### Calculation of minimum direct gaps for crystals of three elements

For 17 crystals of three elements, the minimum direct gaps were calculated with VASP at the HSE03 level. The results are given in the table. Structural relaxation had been performed with PBE+D3(BJ) before the calculations reported here. The column for the mean atomic mass is given by the formula and does not depend on the calculations.

\begin{tabular}{lrrr}
\hline
crystal & structure & minimum direct gap (eV) & mean atomic mass (u) \\
\hline
NbBiI8 & C2/m & 0.556 & 131.7 \\
NbBiBr8 & C2/m & 0.680 & 94.1 \\
GeSn3Se8 & P-3m1 & 0.804 & 88.4 \\
GaIn3Se4 & Pm & 0.891 & 91.3 \\
NbBiCl8 & C2/m & 0.921 & 58.5 \\
HfTiS4 & P-3m1 & 0.974 & 59.1 \\
SnPbI6 & R3 & 1.173 & 135.9 \\
CuAuBr2 & P-4m2 & 1.203 & 105.1 \\
Sn4Se5S3 & Pm & 1.306 & 80.5 \\
CdSnS3 & R-3 & 1.495 & 65.5 \\
CuAgBr2 & P-4m2 & 1.945 & 82.8 \\
MoAsF & R3m & 1.952 & 63.3 \\
MoSeS & P-3m1 & 1.985 & 69.0 \\
YTaCl8 & P2 & 2.922 & 55.3 \\
ScTaCl8 & P2 & 2.946 & 51.0 \\
LiCuBr2 & P-4m2 & 3.266 & 57.6 \\
TaAlCl8 & P2 & 3.656 & 49.2 \\
\hline
\end{tabular}

Where the minimum direct gap is larger, the mean atomic mass is mostly lower. Not every pair fits. For CuAgBr2 the minimum direct gap is 1.945 eV and the mean atomic mass is 82.8 u. For NbBiCl8 they are 0.921 eV and 58.5 u. The mean atomic mass of CuAgBr2 is higher, although its minimum direct gap is larger. Descending one group in the series NbBiCl8 0.921 eV, NbBiBr8 0.680 eV, NbBiI8 0.556 eV, with all other elements unchanged, leads to a lower minimum direct gap at each step.